We ran PBE calculations in SIESTA for 9 films with (001) faces. The table shows the resulting ionisation energy and electron affinity. The structures were relaxed beforehand with PBEsol.

| crystal | crystal structure | film | ionisation energy (eV) | electron affinity (eV) |
|---|---|---|---|---|
| ScN(001) | rock salt | 9.0 Å | 3.2 | 3.18 |
| BiSb(001) | P2/c | 6.4 Å | 3.7 | 3.56 |
| ScAlInN3(001) | – | 10 Å, Al at the surface | 4.7 | 4.63 |
| PdSbSe(001) | P2_13 | 6.3 Å | 4.7 | 4.65 |
| RuWO4(001) | P-42_1m | 17.0 Å | 5.2 | 5.07 |
| ZrS2(001) | P2_1/c | 15.6 Å | 5.3 | 4.40 |
| Na2CdSnS4(001) | I-42m | 9.9 Å | 6.0 | 5.56 |
| ScTaO4(001) | C2/m | 19.5 Å | 6.6 | 3.17 |
| WPbO4(001) | I4_1/a | 8.9 Å | 6.8 | 3.84 |

WPbO4(001) has the highest ionisation energy, at 6.8 eV. ScN(001) has the lowest ionisation energy, at 3.2 eV. We see no clear link between the ionisation energy and the electron affinity here. Crystals that contain oxygen (3 of them) average 6.2 eV in ionisation energy, the rest 4.6 eV.